**Transverse speed of sound, elastic constant C12 and lattice parameter a for a set of crystals of space group Fm-3m that contain oxygen**

Calculations with PET-OMAD-S in UPET give the transverse speed of sound, elastic constant C12 and lattice parameter a for each of the 10 crystals of space group Fm-3m that contain oxygen in the table.

| crystal | transverse speed of sound (km/s) | C12 (GPa) | a (Å) |
|---|---|---|---|
| ZnWPb2O6 | 2.167 | 120.9 | 7.9760 |
| Ba2ZnTeO6 | 3.034 | 98.2 | 8.1803 |
| Ba2TiNbO6 | 3.989 | 97.4 | 8.0591 |
| Ba2TiSnO6 | 3.836 | 96.6 | 8.1004 |
| Ba2ZrTiO6 | 3.976 | 92.1 | 8.1493 |
| LiW2O6 | 4.064 | 62.4 | 7.6659 |
| Rb2NbBiO6 | 3.710 | 56.6 | 8.2422 |
| Sr6ZrO8 | 3.371 | 52.3 | 10.0742 |
| Sr6HfO8 | 3.328 | 50.5 | 10.0617 |
| Sr6SnO8 | 3.213 | 50.3 | 10.0745 |

With 120.9 GPa, the elastic constant C12 of ZnWPb2O6 is the highest in the table. The elastic constant C12 of Sr6SnO8, 50.3 GPa, is the lowest. On the whole, the lattice parameter a and the elastic constant C12 move in opposite directions: where the lattice parameter a is larger, the elastic constant C12 is mostly lower. Not every pair follows the tendency. Ba2ZnTeO6 has the larger lattice parameter a (8.1803 Å, compared with 7.6659 Å for LiW2O6), yet its elastic constant C12 is higher (98.2 GPa, compared with 62.4 GPa). The 3 crystals that contain strontium have a mean elastic constant C12 of 51.0 GPa. For the others, the mean is 89.2 GPa. Although Ba2ZrTiO6 and Rb2NbBiO6 are nearly equal in lattice parameter a, 8.1493 Å against 8.2422 Å, they differ clearly in elastic constant C12, 92.1 GPa against 56.6 GPa.